# A comparison of mean nearest-neighbour distance and formation energy for crystals that contain tantalum

Using PBE+D3(BJ) in GPAW 26.7.0, the mean nearest-neighbour distance and formation energy were calculated for 8 crystals that contain tantalum, and these values make up the table below.

```
crystal      structure  mean nearest-neighbour distance (Å)  formation energy (eV/atom)
TaNbW2S8          Pmm2                               2.4198                     −1.0610
TaW3Se4S4         P3m1                               2.4755                     −0.8023
TaVSe4           P-6m2                               2.5408                     −0.7422
ScTaTe2Se2       P-6m2                               2.7299                     −0.7174
TaSnSe4           P2/m                               2.6203                     −0.5443
TaSn3Te3Se5         Pm                               2.7041                     −0.1957
TaBiTe4          P-6m2                               2.9623                     −0.0975
TaBi2SbI2        P-6m2                               3.0722                      0.1141
```

Crystals with a larger mean nearest-neighbour distance tend to have a higher formation energy as well, although this is a general tendency and not a strict rule. One exception can be seen when comparing ScTaTe2Se2 with TaSnSe4. Although ScTaTe2Se2 has the larger mean nearest-neighbour distance (2.7299 Å against 2.6203 Å), its formation energy of −0.7174 eV/atom is lower than that of TaSnSe4, which is −0.5443 eV/atom.